## Comparison of density, minimum direct gap and mean nearest-neighbour distance across crystals of four elements

This table collects the density, minimum direct gap and mean nearest-neighbour distance of 8 crystals of four elements. The values come from r2SCAN calculations carried out in GPAW.

```
crystal     structure  density (g/cm³)  minimum direct gap (eV)  mean nearest-neighbour distance (Å)
Al2InAsP2          Cm             3.70                     2.03                                2.411
ZnAg2SnS4       I-42m             4.79                     0.68                                2.408
Cd3HgSe2S2       P3m1             5.79                     0.68                                2.588
Pd2TeSeS2          Pc             5.82                     0.99                                2.339
ZrPtSn2Se8       C2/m             6.12                     0.45                                2.601
CaZr2PbO6      P4/mmm             6.21                     3.39                                2.223
CdHgSeS          Pmm2             6.40                     0.37                                2.586
HfTiPb2O6        I4mm             9.14                     3.03                                2.056
```

The minimum direct gap and the mean nearest-neighbour distance broadly move in opposite directions across the table. The trend does not hold for Al2InAsP2 against ZnAg2SnS4. Although Al2InAsP2 has a larger minimum direct gap, 2.03 eV compared with 0.68 eV, its mean nearest-neighbour distance of 2.411 Å is larger than the 2.408 Å of ZnAg2SnS4. The mean nearest-neighbour distance ranges from 2.056 Å for HfTiPb2O6 to 2.601 Å for ZrPtSn2Se8.